Listed below are 11 crystals that contain hydrogen together with their mean nearest-neighbour distance, formation energy and band gap. Each value comes from a calculation with PBE in VASP.

| crystal | structure | mean nearest-neighbour distance (Å) | formation energy (eV/atom) | band gap (eV) |
|---|---|---|---|---|
| FeSn2H6 | Fm-3m | 1.830 | 0.267 | 0.00 |
| SrMgH4 | P4/mmm | 2.241 | -0.226 | 0.00 |
| Na2H2IN | Pm | 1.890 | -0.258 | 0.00 |
| ZrV2H4 | I4_1/a | 1.833 | -0.332 | 0.00 |
| ZrHf2Ti3H6 | Pm | 1.918 | -0.358 | 0.00 |
| LaLuH6 | R-3m | 2.200 | -0.524 | 0.00 |
| TiMoHN | R3m | 2.092 | -0.697 | 0.00 |
| Ca2PH | P3m1 | 2.536 | -0.828 | 1.61 |
| CaHCl | P6_3/mmc | 2.487 | -1.445 | 3.73 |
| ZrTeH2O6 | R-3 | 1.573 | -1.457 | 2.50 |
| Sr2H3NO6 | P-62m | 1.353 | -1.580 | 2.84 |

The formation energy ranges from -1.580 eV/atom for Sr2H3NO6 to 0.267 eV/atom for FeSn2H6. The band gap and the formation energy mostly move in opposite directions. A crystal with a larger band gap usually has a lower formation energy. Compare CaHCl and ZrTeH2O6: the band gap is larger for CaHCl (3.73 eV as opposed to 2.50 eV), yet the formation energy of CaHCl is higher, at -1.445 eV/atom against -1.457 eV/atom.